We report here the elastic constant C44, minimum direct gap, effective electron mass and elastic constant C33 of 9 crystals of space group P-4m2, as calculated at the PBEsol level in VASP.

| crystal | C44 (GPa) | minimum direct gap (eV) | electron mass (mₑ) | C33 (GPa) |
|---|---|---|---|---|
| Al3CuP2Te2 | 41.29 | 0.5 | 0.391 | 98.0 |
| ZnCd3S4 | 28.71 | 1.2 | 0.126 | 83.2 |
| Ca2CdSe2F2 | 28.28 | 2.0 | 0.261 | 95.6 |
| NaHfCuN2 | 17.38 | 0.9 | 0.293 | 85.1 |
| Al3CuAs2Te2 | 39.64 | 0.8 | 0.379 | 91.4 |
| ScAlN2 | 69.92 | 2.8 | 0.615 | 226.9 |
| YGaN2 | 26.51 | 1.7 | 0.220 | 171.3 |
| Al2Ga2SbAs3 | 46.33 | 0.7 | 0.064 | 100.1 |
| KMgScN2 | 3.95 | 2.4 | 0.399 | 68.8 |

ScAlN2 shows the highest elastic constant C44 (69.92 GPa) and KMgScN2 the lowest (3.95 GPa). Broadly speaking, the elastic constant C33 follows the elastic constant C44: where one is higher, the other is usually higher. The comparison of Al3CuAs2Te2 with YGaN2 runs counter to this trend. Although Al3CuAs2Te2 has the higher elastic constant C44 of the two (39.64 GPa against 26.51 GPa), its elastic constant C33 is lower (91.4 GPa against 171.3 GPa). Averaged over the 4 crystals that contain aluminium, the elastic constant C44 is 49.30 GPa. For the other crystals the mean is 20.97 GPa.